The following table summarises calculated work function and density of states near the Fermi level for 9 films with (001) faces, obtained with PBEsol in VASP. Before these calculations, the structures were relaxed with a different method, PBE.

```
crystal	crystal structure	film	work function (eV)	DOS within 0.2 eV of the Fermi level (states/eV per atom)
HfC(001)	–	12 Å, Hf at the surface	4.271	0.15
Pd2SiGe(001)	P2_1	21.4 Å	4.587	0.36
SrPtSi(001)	P2_13	13.1 Å	3.393	0.46
PdGe(001)	Pnma	9.5 Å	4.602	0.52
TiN(001)	rock salt	8.5 Å	2.903	0.53
CoPdSi2(001)	P2_1	9.3 Å	4.800	0.59
TiSi(001)	Pnma	7.5 Å	4.114	1.07
Fe(001)	bcc	7.1 Å	3.936	1.10
TiCu(001)	P4/nmm	11.9 Å	4.202	1.17
```

Of the crystals listed, TiCu(001) has the highest density of states near the Fermi level (1.17 states/eV per atom), while the lowest density of states near the Fermi level belongs to HfC(001) (0.15 states/eV per atom). Within this set, the density of states near the Fermi level of a crystal gives little indication of its work function. Comparing PdGe(001) with TiN(001) is instructive here: their density of states near the Fermi level differs only slightly, 0.52 states/eV per atom against 0.53 states/eV per atom, while their work function is clearly different, 4.602 eV against 2.903 eV.